### A table of crystals of four elements with their effective hole mass, effective electron mass and formation energy

Calculations with PBEsol in Quantum ESPRESSO 7.5 supply the effective hole mass, effective electron mass and formation energy of 13 crystals of four elements, and these values make up the table below.

```
crystal      structure  hole mass (mₑ)  electron mass (mₑ)  formation energy (eV/atom)
ZrSi2SnO8        I-4m2            2.30               0.442                      -2.697
MgCdSn2O6           R3            2.17               0.226                      -1.832
NbVWO8              Cm            2.16               0.743                      -2.386
MgTaNbO6       P-42_1m            1.99               1.981                      -2.864
ScAlGa2N4        P-42m            1.62               0.270                      -1.037
Ba2HfTiO6        Fm-3m            1.16               0.635                      -3.351
YSc3Ga2N6           Cm            0.85               0.300                      -1.328
Cs5KTe2H2       I4/mmm            0.54               0.410                      -0.700
Li4ScNbN4         P2/m            0.48               0.582                      -1.126
ScZn2Se3F        P-6m2            0.45               0.404                      -1.322
Zn3Pb2SeS4         R3m            0.38               0.843                      -0.547
AlGa3In4N8         P-4            0.20               0.080                      -0.391
AlGa3In8P12         P1            0.16               0.076                      -0.269
```

A higher formation energy is generally accompanied by a smaller effective hole mass in this table. Consider, as a counterexample, MgCdSn2O6 and Ba2HfTiO6. The formation energy is -1.832 eV/atom for MgCdSn2O6 and -3.351 eV/atom for Ba2HfTiO6, whereas the effective hole mass is 2.17 mₑ and 1.16 mₑ, so the effective hole mass of MgCdSn2O6 is larger despite its higher formation energy. The effective hole mass ranges from 0.16 mₑ for AlGa3In8P12 to 2.30 mₑ for ZrSi2SnO8. It should be borne in mind that calculations of this kind do not show whether all of these crystals can be made. Some of them exist only on paper.